The table below lists the volume per atom and lattice parameter c of 8 crystals of space group P3. All values were calculated with SevenNet-l3i5+D3(BJ) in SevenNet.

| crystal | volume per atom (Å³) | c (Å) |
|---|---|---|
| ScGaIn4N6 | 14.723 | 5.6096 |
| K4TaSbO6 | 17.073 | 6.4697 |
| ZnI2O6 | 14.348 | 4.7808 |
| AlGaIn4N6 | 14.024 | 5.5642 |
| GaIn4BN6 | 13.019 | 5.4364 |
| YGaIn4N6 | 15.274 | 5.6384 |
| Li6SiSn2F18 | 11.069 | 4.6183 |
| Li6Si2SnF18 | 10.492 | 4.5923 |

In general, the lattice parameter c rises with the volume per atom, though not in every case. The tendency does not hold for ZnI2O6 and AlGaIn4N6. Of the two, ZnI2O6 has the larger volume per atom, at 14.348 Å³ compared with 14.024 Å³. Its lattice parameter c, however, is smaller: 4.7808 Å compared with 5.5642 Å. The lattice parameter c ranges from 4.5923 Å for Li6Si2SnF18 to 6.4697 Å for K4TaSbO6.